Table of maximum zone-centre phonon frequency without LO shift and Young's modulus: crystals of space group Pmmm

The following table holds 17 crystals of space group Pmmm together with their maximum zone-centre phonon frequency without LO shift and Young's modulus, all calculated by me with MACE-MPA-0 in MACE 0.3.16.

```
crystal     max. phonon at Γ, no LO shift (cm⁻¹)  Young's modulus (GPa)
BaSrTiSnO6                                   705                  220.9
HfWSn2O8                                     678                  200.7
TiNb3O8                                      562                  197.1
Ti3TaSi4                                     378                  153.3
Co2PdRuSi8                                   360                  100.3
Zr2SiGe                                      304                  119.1
Nb4AlGa3                                     274                  126.1
NbWMo2Ge8                                    250                  270.0
Mn2PdPt                                      236                  138.0
ScVGa2                                       228                  126.6
MnFePdPt                                     224                  189.7
Ga2Fe3Ag3                                    223                  102.9
Fe3Co4Pt5                                    218                  255.0
ScZrGa2                                      208                  126.3
FeCoPt2                                      207                  249.3
FeCoPdPt                                     200                  241.1
MnPdPtRu                                     193                  248.0
```

The maximum zone-centre phonon frequency without LO shift is highest for BaSrTiSnO6, with 705 cm⁻¹, and lowest for MnPdPtRu, with 193 cm⁻¹. In this table I find no clear relation between the Young's modulus and the maximum zone-centre phonon frequency without LO shift. Split into two groups, the table gives a mean maximum zone-centre phonon frequency without LO shift of 648 cm⁻¹ for the 3 crystals that contain oxygen and 250 cm⁻¹ for all others.